Crystals that contain selenium: band gaps

Calculations with r2SCAN in VASP gave the band gaps of 13 crystals that contain selenium, which are listed in the table. Relaxed structures were taken from prior r2SCAN+D3(BJ) calculations. Unlike the other columns, the mean atomic mass came directly from the formula of each crystal.

```
crystal,mean atomic mass (u),band gap (eV)
VSnSe2S2 (Pm),65.3,0.00
ScInSe3 (P3m1),79.3,1.35
Mg2In2Te2Se3 (P-3m1),85.6,1.59
Ti2TaSnSe8 (P2/m),85.6,0.00
PdSe2 (CdI2 type),88.1,0.00
In4Se3S (P3m1),91.0,0.94
SnSe2 (CdI2 type),92.2,0.91
ReW3Se3S5 (P3m1),94.6,0.00
ReMoSe4 (Cm),99.7,0.00
Hf2Se2C (I4/mmm),105.4,0.00
HfSe2 (R-3m),112.1,0.71
Bi2TeSeS (R3m),131.3,1.22
Bi2TeSe2 (R-3m),140.7,1.01
```

Averaged over the 3 crystals that contain indium, the band gap was 1.29 eV. For the remaining crystals the mean was 0.39 eV. The table showed no evident trend linking the band gap to the mean atomic mass.